Crystals of the CdI2 type: shear modulus, lattice parameter a and bulk modulus

Below are the shear modulus, lattice parameter a and bulk modulus of 10 crystals of the CdI2 type. The calculations used rev-vdW-DF2 as implemented in VASP.

```
crystal  shear modulus (GPa)  a (Å)  bulk modulus (GPa)
PdO2                    46.4  3.078                73.6
CoI2                    13.4  3.848                29.5
PtSe2                   37.2  3.784                59.8
SnBr2                    7.5  4.322                15.9
SiSe2                   26.6  3.503                39.6
MgI2                    10.4  4.159                17.9
PtS2                    39.6  3.587                52.2
GeSe2                   16.4  3.625                35.0
MgCl2                   13.2  3.629                23.0
ZrTe2                   22.3  3.933                29.9
```

The lattice parameter a and the bulk modulus tend to move in opposite directions: a larger lattice parameter a usually comes with a lower bulk modulus. PtSe2 and SiSe2 go against this tendency. PtSe2 has the larger lattice parameter a (3.784 Å against 3.503 Å), yet its bulk modulus is higher: 59.8 GPa against 39.6 GPa. SnBr2 has the largest lattice parameter a in the table, 4.322 Å, and PdO2 has the smallest lattice parameter a, 3.078 Å. With a lattice parameter a of 3.587 Å for PtS2 and 3.629 Å for MgCl2, the two are close, yet their bulk moduli differ: 52.2 GPa against 23.0 GPa.